This table covers 12 crystals of space group R3c. Listed are volume per atom, density and elastic constant C44, calculated at the PET-OMat-S level with UPET.

| crystal | volume per atom (Å³) | density (g/cm³) | C44 (GPa) |
|---|---|---|---|
| K3NbSe4 | 34.0 | 3.22 | 7.54 |
| ZnSiS3 | 17.3 | 3.64 | 17.59 |
| Cu3PS3 | 17.7 | 4.26 | 19.52 |
| TiInO3 | 12.0 | 5.84 | 51.67 |
| AlBiO3 | 11.4 | 8.28 | 57.36 |
| ZrMnO3 | 12.5 | 5.14 | 67.41 |
| Zr3CN | 15.0 | 6.64 | 95.53 |
| ScAlO3 | 10.0 | 3.97 | 96.68 |
| VRuO3 | 10.5 | 6.34 | 105.46 |
| TiRuO3 | 10.4 | 6.28 | 112.94 |
| ZnSiO3 | 8.7 | 5.41 | 116.06 |
| MgSiO3 | 8.6 | 3.86 | 125.49 |

Crystals with a larger volume per atom mostly have a lower elastic constant C44. Zr3CN and TiInO3 run against this tendency. Zr3CN has the larger volume per atom, 15.0 Å³ against 12.0 Å³, yet its elastic constant C44 is higher: 95.53 GPa against 51.67 GPa. The 8 crystals that contain oxygen have a mean elastic constant C44 of 91.63 GPa. The others average 35.05 GPa. At the top of the elastic constant C44 range is MgSiO3 with 125.49 GPa. At the bottom is K3NbSe4 with 7.54 GPa.